Calculated mean nearest-neighbour distance and band gap for crystals of four elements

This table collects calculated mean nearest-neighbour distance and band gap for 7 crystals of four elements. The calculations used r2SCAN+D3(BJ) and were carried out in the unnamed plane-wave code. The mean atomic mass is not a calculated result but follows directly from the formula.

```
crystal      structure  mean atomic mass (u)  mean nearest-neighbour distance (Å)  band gap (eV)
TeH4C9N2          C2/m                  16.7                                 1.27          0.000
Ti2W2Te3S5          Cm                  83.9                                 2.48          0.000
Al2In2BiAs3       Amm2                  89.7                                 2.55          0.000
YAl2B3N6         P-6m2                  21.6                                 1.76          0.000
NbAlRhRu          P4mm                  81.0                                 2.60          0.000
Ag2GeTeS2         Imm2                  80.0                                 2.38          0.434
Zn2GeSnAs4         I-4                  77.7                                 2.46          0.570
```

Ranked by mean nearest-neighbour distance, the crystals largely follow the same ranking in mean atomic mass, but the match is not exact. Compare NbAlRhRu and Ti2W2Te3S5: the mean nearest-neighbour distance is 2.60 Å for NbAlRhRu and 2.48 Å for Ti2W2Te3S5, so NbAlRhRu has the larger mean nearest-neighbour distance. Its mean atomic mass is nevertheless lower, at 81.0 u against 83.9 u. NbAlRhRu shows the largest mean nearest-neighbour distance in the table (2.60 Å). The smallest mean nearest-neighbour distance belongs to TeH4C9N2 (1.27 Å).